# Worked example: ionisation energy and electron affinity of films with (0001) faces

Here we look at 10 films with (0001) faces. For each one, the ionisation energy and electron affinity were calculated with PBE, using GPAW 26.7.0. The crystal structures used here had already been relaxed with PBEsol, which is a different method.

| crystal | crystal structure | film | ionisation energy (eV) | electron affinity (eV) |
|---|---|---|---|---|
| Ge3N4(0001) | P6_3/m | 4.6 Å | 6.1 | 5.59 |
| Sn3N4(0001) | P6_3/m | 8.6 Å | 5.6 | 5.52 |
| Ge(0001) | P6_3/mmc | 13.2 Å, H-capped | 4.1 | 3.98 |
| Si(0001) | P6_3/mmc | 12.6 Å, H-capped | 4.5 | 3.62 |
| CaCd2Sb2(0001) | – | 8 Å, Cd at the surface | 4.1 | 3.36 |
| CaPb2Sb2(0001) | – | 8 Å, Pb at the surface | 3.2 | 3.17 |
| Na3Bi(0001) | P6_3/mmc | 19.3 Å | 2.8 | 2.78 |
| CaMg2Sb2(0001) | – | 8 Å, Mg at the surface | 4.0 | 2.49 |
| Al2O3(0001) | R-3c | 4.3 Å | 5.5 | 2.13 |
| C(0001) | P6_3/mmc | 14.6 Å, H-capped | 3.1 | 0.83 |

- The ionisation energy ranges from 2.8 eV for Na3Bi(0001) up to 6.1 eV for Ge3N4(0001).
- There is a tendency here: the higher the ionisation energy, the larger the electron affinity. It does not hold for every pair.
- Compare Al2O3(0001) with CaPb2Sb2(0001). Although Al2O3(0001) has the higher ionisation energy of the two (5.5 eV and 3.2 eV), its electron affinity of 2.13 eV is smaller than the 3.17 eV of CaPb2Sb2(0001).
- Although Sn3N4(0001) and Al2O3(0001) are almost level in ionisation energy (5.6 eV against 5.5 eV), the electron affinity of Sn3N4(0001) is 5.52 eV and that of Al2O3(0001) is 2.13 eV.